We calculated the formation energy and density of states near the Fermi level of 11 crystals that contain nickel with PBEsol, using SIESTA. The results are collected in the table. The mean atomic mass column needs no calculation, since it follows from the formula alone.

```json
[
  {"crystal": "Co2NiSi6 (P-3m1)", "formation energy (eV/atom)": -0.54, "mean atomic mass (u)": 38.3, "DOS within 0.2 eV of the Fermi level (states/eV per atom)": 0.2},
  {"crystal": "La2AlNiO6 (P4/mmm)", "formation energy (eV/atom)": -3.00, "mean atomic mass (u)": 45.9, "DOS within 0.2 eV of the Fermi level (states/eV per atom)": 0.1},
  {"crystal": "CoNiSi2 (Pmn2_1)", "formation energy (eV/atom)": -0.59, "mean atomic mass (u)": 43.4, "DOS within 0.2 eV of the Fermi level (states/eV per atom)": 0.3},
  {"crystal": "NiCuRu (P3m1)", "formation energy (eV/atom)": 0.18, "mean atomic mass (u)": 74.4, "DOS within 0.2 eV of the Fermi level (states/eV per atom)": 1.1},
  {"crystal": "Ni3PtGe4 (R3)", "formation energy (eV/atom)": -0.20, "mean atomic mass (u)": 82.7, "DOS within 0.2 eV of the Fermi level (states/eV per atom)": 0.4},
  {"crystal": "Ni3PtGe4 (Cmmm)", "formation energy (eV/atom)": -0.09, "mean atomic mass (u)": 82.7, "DOS within 0.2 eV of the Fermi level (states/eV per atom)": 0.5},
  {"crystal": "CoNiSi4 (R-3m)", "formation energy (eV/atom)": -0.53, "mean atomic mass (u)": 38.3, "DOS within 0.2 eV of the Fermi level (states/eV per atom)": 0.2},
  {"crystal": "FeNi2Pt (Pmma)", "formation energy (eV/atom)": -0.14, "mean atomic mass (u)": 92.1, "DOS within 0.2 eV of the Fermi level (states/eV per atom)": 0.7},
  {"crystal": "CoNi5 (C2/m)", "formation energy (eV/atom)": 0.00, "mean atomic mass (u)": 58.7, "DOS within 0.2 eV of the Fermi level (states/eV per atom)": 1.3},
  {"crystal": "InNi3 (Pmmm)", "formation energy (eV/atom)": 0.03, "mean atomic mass (u)": 72.7, "DOS within 0.2 eV of the Fermi level (states/eV per atom)": 1.1},
  {"crystal": "Zr6NiTe2 (P-62m)", "formation energy (eV/atom)": -0.62, "mean atomic mass (u)": 95.7, "DOS within 0.2 eV of the Fermi level (states/eV per atom)": 0.6}
]
```

Of the crystals in the table, CoNi5 has the highest density of states near the Fermi level (1.3 states/eV per atom) and La2AlNiO6 the lowest (0.1 states/eV per atom). Crystals with a higher formation energy mostly have a higher density of states near the Fermi level as well. Compare CoNiSi4 with Zr6NiTe2. The formation energy of CoNiSi4 is higher (-0.53 eV/atom against -0.62 eV/atom), while its density of states near the Fermi level is lower (0.2 states/eV per atom against 0.6 states/eV per atom), contrary to the tendency. The 3 crystals that contain silicon have a mean density of states near the Fermi level of 0.2 states/eV per atom. For the others, the mean is 0.7 states/eV per atom.